Below are 18 crystals of three elements. For each, the net spin moment per atom and degree of spin polarisation near the Fermi level were calculated with rev-vdW-DF2, using VASP. Each structure had first been relaxed with a different method, PBE.

```
crystal    structure  net moment per atom (μB)  degree of spin polarisation (%)
NbMoO5          Amm2                      0.07                             0.18
MnCuP          P-62m                      0.82                             3.51
Mn5FeSn2        Amm2                      1.28                             9.58
MnPtP          P-62m                      1.01                            10.20
TiCrSb         P-62m                      0.63                            15.63
SrRuO3        I4/mcm                      0.36                            25.40
MnAlGe        P4/nmm                      0.63                            26.36
Ta3Mn3Sb2       Pmm2                      0.68                            27.14
MnAuP          P-62m                      1.29                            31.41
MnCoP          P-62m                      0.99                            33.88
Ta2CoMo      Heusler                      0.24                            40.46
TiCrB          P-62m                      0.23                            45.57
Al3FeCo4      P4/mmm                      0.66                            48.44
Fe5Co3Pt2     P4/mmm                      2.01                            60.05
Fe2Ni5Pt        Pmmm                      1.18                            60.15
MnNiP          P-62m                      0.76                            60.41
KFe2As2       I4/mmm                      0.30                            63.70
HfV2O6          C222                      0.22                            89.72
```

- Of all entries, Fe5Co3Pt2 has the largest net spin moment per atom (2.01 μB). At the other end stands NbMoO5, with 0.07 μB.
- In this table, the degree of spin polarisation near the Fermi level and the net spin moment per atom show no clear relation.
- The 3 crystals that contain platinum have a mean net spin moment per atom of 1.40 μB. For the others, the mean is 0.61 μB.
- A similar degree of spin polarisation near the Fermi level does not imply a similar net spin moment per atom. For Fe5Co3Pt2 the values are 60.05 % and 2.01 μB. For Fe2Ni5Pt they are 60.15 % and 1.18 μB.